Calculations with PBEsol+SOC, carried out in VASP 6.6.1, gave the density of states near the Fermi level and maximum atomic spin moment of 6 point defects in crystals that contain nickel shown in the table. The geometries used here were taken from earlier relaxations with r2SCAN.

\begin{tabular}{lrrrr}
\hline
crystal & crystal structure & defect & DOS within 0.4 eV of the Fermi level (states/eV per atom) & max. spin moment of an atom (μB) \\
\hline
Ni & fcc & Nb-doped, cell of 27 atoms & 1.48 & 0.593 \\
AlNi & CsCl type & Ti-doped, cell of 32 atoms & 0.55 & 0.618 \\
NiPdGe & P4/nmm & 25\% Fe & 0.52 & 1.460 \\
Al2NiO4 & spinel & Sn-doped, cell of 56 atoms & 0.41 & 1.525 \\
FeNi3 & Cu3Au type & Au-doped, cell of 32 atoms & 0.90 & 2.886 \\
NiSi2 & fluorite & Mn-doped, cell of 24 atoms & 0.29 & 3.297 \\
\hline
\end{tabular}

- On the whole, the maximum atomic spin moment and the density of states near the Fermi level moved in opposite directions: crystals whose maximum atomic spin moment was larger mostly had a lower density of states near the Fermi level.
- An exception was Au-doped FeNi3, whose maximum atomic spin moment of 2.886 μB exceeded the 1.460 μB of NiPdGe with 25% Fe, while its density of states near the Fermi level of 0.90 states/eV per atom was higher than the 0.52 states/eV per atom of NiPdGe with 25% Fe.
- Of the crystals in the table, Nb-doped Ni had the highest density of states near the Fermi level (1.48 states/eV per atom) and Mn-doped NiSi2 the lowest density of states near the Fermi level (0.29 states/eV per atom).